We calculated the band gaps of 8 crystals of three elements. The method was PBE0@PBE. The calculations ran in GPAW. Before these calculations, all structures were relaxed with r2SCAN+D3(BJ). The mean atomic mass comes from the formula alone. No calculation was needed for it.

| crystal | mean atomic mass (u) | band gap (eV) |
|---|---|---|
| In2TeSe (P3m1) | 109.1 | 1.37 |
| GaIn3Se4 (P3m1) | 91.3 | 1.68 |
| Ga4TeSe3 (Cm) | 80.4 | 2.01 |
| SnSeS (P6_3mc) | 76.6 | 2.12 |
| ZnSn2O3 (Cmm2) | 58.5 | 1.74 |
| GaBN2 (Pmm2) | 27.1 | 4.11 |
| CaH2O2 (P-3m1) | 14.8 | 6.92 |
| Mg3H4O5 (P-3m1) | 13.1 | 6.79 |

Compare the mean atomic mass with the band gap. Where the mean atomic mass is higher, the band gap tends to be smaller. Not every pair follows the trend. For Ga4TeSe3, the mean atomic mass is 80.4 u and the band gap is 2.01 eV. For ZnSn2O3, they are 58.5 u and 1.74 eV. So Ga4TeSe3 has the higher mean atomic mass but the larger band gap.